Calculated Young's modulus, longitudinal speed of sound, mean nearest-neighbour distance and bulk modulus of crystals of space group I4/mmm

Please find below the Young's modulus, longitudinal speed of sound, mean nearest-neighbour distance and bulk modulus of 14 crystals of space group I4/mmm, which I calculated with r2SCAN in the unnamed code.

```json
[
  {"crystal": "C", "Young's modulus (GPa)": 982, "longitudinal speed of sound (km/s)": 17.4, "mean nearest-neighbour distance (Å)": 1.52, "bulk modulus (GPa)": 417.1},
  {"crystal": "Zr2HfCN2", "Young's modulus (GPa)": 444, "longitudinal speed of sound (km/s)": 7.4, "mean nearest-neighbour distance (Å)": 2.29, "bulk modulus (GPa)": 257.7},
  {"crystal": "Ta3NbC4", "Young's modulus (GPa)": 564, "longitudinal speed of sound (km/s)": 7.1, "mean nearest-neighbour distance (Å)": 2.23, "bulk modulus (GPa)": 333.2},
  {"crystal": "Al4Co2AgRu", "Young's modulus (GPa)": 257, "longitudinal speed of sound (km/s)": 6.7, "mean nearest-neighbour distance (Å)": 2.48, "bulk modulus (GPa)": 180.3},
  {"crystal": "ThAl8Ni4", "Young's modulus (GPa)": 224, "longitudinal speed of sound (km/s)": 6.6, "mean nearest-neighbour distance (Å)": 2.59, "bulk modulus (GPa)": 136.9},
  {"crystal": "Sc2Al4FeGe2", "Young's modulus (GPa)": 153, "longitudinal speed of sound (km/s)": 6.5, "mean nearest-neighbour distance (Å)": 2.56, "bulk modulus (GPa)": 101.9},
  {"crystal": "TiMo2", "Young's modulus (GPa)": 238, "longitudinal speed of sound (km/s)": 6.2, "mean nearest-neighbour distance (Å)": 2.69, "bulk modulus (GPa)": 203.0},
  {"crystal": "NbAl5Ir2", "Young's modulus (GPa)": 271, "longitudinal speed of sound (km/s)": 6.1, "mean nearest-neighbour distance (Å)": 2.59, "bulk modulus (GPa)": 168.7},
  {"crystal": "ThAl8Pd4", "Young's modulus (GPa)": 194, "longitudinal speed of sound (km/s)": 5.9, "mean nearest-neighbour distance (Å)": 2.67, "bulk modulus (GPa)": 135.8},
  {"crystal": "Pd3Mo", "Young's modulus (GPa)": 251, "longitudinal speed of sound (km/s)": 5.5, "mean nearest-neighbour distance (Å)": 2.72, "bulk modulus (GPa)": 231.2},
  {"crystal": "Ru2Ge3", "Young's modulus (GPa)": 186, "longitudinal speed of sound (km/s)": 5.3, "mean nearest-neighbour distance (Å)": 2.59, "bulk modulus (GPa)": 170.6},
  {"crystal": "Pt5Rh3", "Young's modulus (GPa)": 260, "longitudinal speed of sound (km/s)": 4.7, "mean nearest-neighbour distance (Å)": 2.75, "bulk modulus (GPa)": 275.9},
  {"crystal": "Sc2FeGe2Sn4", "Young's modulus (GPa)": 82, "longitudinal speed of sound (km/s)": 4.3, "mean nearest-neighbour distance (Å)": 2.66, "bulk modulus (GPa)": 80.9},
  {"crystal": "La2Sb", "Young's modulus (GPa)": 81, "longitudinal speed of sound (km/s)": 3.8, "mean nearest-neighbour distance (Å)": 3.33, "bulk modulus (GPa)": 54.3}
]
```

The bulk modulus and the Young's modulus tend to rise together: crystals with a higher bulk modulus mostly show a higher Young's modulus. For TiMo2 and NbAl5Ir2 the tendency is reversed. The bulk modulus is 203.0 GPa for TiMo2 and 168.7 GPa for NbAl5Ir2, while the Young's modulus is 238 GPa and 271 GPa, so that the Young's modulus of TiMo2 is lower despite its higher bulk modulus. Another exception is Ru2Ge3, whose bulk modulus of 170.6 GPa is higher than that of ThAl8Ni4 (136.9 GPa), while its Young's modulus (186 GPa) is nonetheless lower than the value for ThAl8Ni4 (224 GPa).